Results for crystals with the fluorite structure: Fermi velocity and density of states near the Fermi level

Calculations with PBE in ABINIT gave the Fermi velocity and density of states near the Fermi level of the 6 crystals with the fluorite structure shown below. The mean atomic mass follows directly from each formula and is not a calculated quantity.

```
crystal	mean Fermi velocity (×10⁵ m/s)	mean atomic mass (u)	DOS within 0.2 eV of the Fermi level (states/eV per atom)
LuH2	7.141	59.0	0.195
ScH2	5.479	15.7	0.242
MoSi2	4.092	50.7	0.832
TaAl2	3.590	78.3	1.067
CoMo2	3.196	83.6	1.378
HfH2	2.804	60.2	0.412
```

The density of states near the Fermi level and the mean atomic mass broadly increase together across the table. An exception is ScH2. With a higher density of states near the Fermi level than LuH2 (0.242 states/eV per atom and 0.195 states/eV per atom), it has the lower mean atomic mass (15.7 u and 59.0 u). For the 3 entries that contain hydrogen, the mean density of states near the Fermi level comes to 0.283 states/eV per atom. For the rest it is 1.092 states/eV per atom. Of all entries, CoMo2 has the highest density of states near the Fermi level, at 1.378 states/eV per atom. LuH2 has the lowest, at 0.195 states/eV per atom.